The following table gives the ionisation energy and minimum direct gap for 17 films with (100) faces. These values come from PBE0@PBE calculations carried out in GPAW. Prior to these calculations, the structures were relaxed with PBE.

```
crystal             crystal structure                    film  ionisation energy (eV)  minimum direct gap (eV)
Cs3Na6B3Se2O7(100)                  –  9 Å, Se at the surface                   4.600                     3.66
Cs2Se3(100)                    Cmc2_1                   8.1 Å                   5.371                     2.71
AlGa2P2N(100)                    Imm2                   7.3 Å                   6.002                     1.92
Li2CN2(100)                    I4/mmm                   5.6 Å                   6.075                     5.17
MgSiN2(100)                    Pna2_1                   5.3 Å                   6.118                     4.26
GaIn2N3(100)                   Cmc2_1                  15.6 Å                   6.253                     1.83
AlGa2P3(100)                   Cmc2_1                   5.8 Å                   6.503                     2.94
Al4GaAs2P3(100)                  Imm2                   4.0 Å                   6.610                     3.52
ZrO2(100)                    P4_2/nmc                   9.1 Å                   6.631                     5.66
Ge4Se5S3(100)                      C2                  10.2 Å                   6.635                     2.86
NaAuO2(100)                      C2/m                  11.9 Å                   7.229                     3.83
MgZnO2(100)                    Pmn2_1                   9.9 Å                   7.639                     4.58
Si2CN4(100)                      Aea2                   5.5 Å                   7.677                     5.80
HfO2(100)                      Pca2_1                  10.5 Å                   8.678                     6.67
Ga2O3(100)                       C2/m                   6.1 Å                   8.801                     4.46
CaCdF4(100)                      Pmmn                   5.8 Å                   8.910                     6.50
SiGeO4(100)                      Cmmm                   6.1 Å                   9.998                     5.55
```

HfO2(100) has the largest minimum direct gap in the table, and GaIn2N3(100) has the smallest minimum direct gap. Crystals with a higher ionisation energy tend to have a larger minimum direct gap as well. Ge4Se5S3(100) departs from this trend. Its ionisation energy is higher than that of Li2CN2(100) (6.635 eV against 6.075 eV), yet its minimum direct gap is smaller (2.86 eV against 5.17 eV). Ga2O3(100) and CaCdF4(100) have nearly the same ionisation energy (8.801 eV and 8.910 eV) but clearly different values of the minimum direct gap (4.46 eV and 6.50 eV). Averaged over the 5 crystals that contain gallium, the minimum direct gap is 2.93 eV, against 4.77 eV for the other crystals.